## Band gap, effective electron mass and effective hole mass of crystals that contain nitrogen from calculation

For 12 crystals that contain nitrogen, we calculated the band gap, effective electron mass and effective hole mass with r2SCAN, using the unnamed code. The results are given below.

```
crystal        structure  band gap (eV)  electron mass (mₑ)  hole mass (mₑ)
YSc2AlN4          I4/mmm           0.76                 0.3            0.39
Zn2GaNO2          Cmc2_1           1.57                 0.2            0.66
AlInC3N6             R3c           2.88                 1.0            1.62
YSc2Ga2N5           Imm2           1.26                 0.4            0.44
Sc4GaN5             R-3m           0.74                 0.3            0.66
Ca2H3NO6           P-62m           3.37                 2.0            3.39
AuCSN                R3m           1.37                 0.5            0.60
Sc4Ga3N7            C2/m           1.04                 0.5            0.54
CuAg2SeC3S2N3         Cm           2.25                 0.5            0.72
ScGa5N6             P3m1           2.47                 0.2            0.59
AlIn2N3             C2/m           1.18                 0.2            0.47
YScAlN3             C2/c           0.96                 0.3            0.44
```

The largest effective hole mass in the set belongs to Ca2H3NO6, at 3.39 mₑ, while YSc2AlN4 has the smallest effective hole mass, at 0.39 mₑ. Where the band gap is larger, the effective hole mass is usually larger too. YSc2Ga2N5 departs from this trend. Its band gap is larger than that of Sc4GaN5 (1.26 eV against 0.74 eV), yet its effective hole mass is smaller (0.44 mₑ against 0.66 mₑ).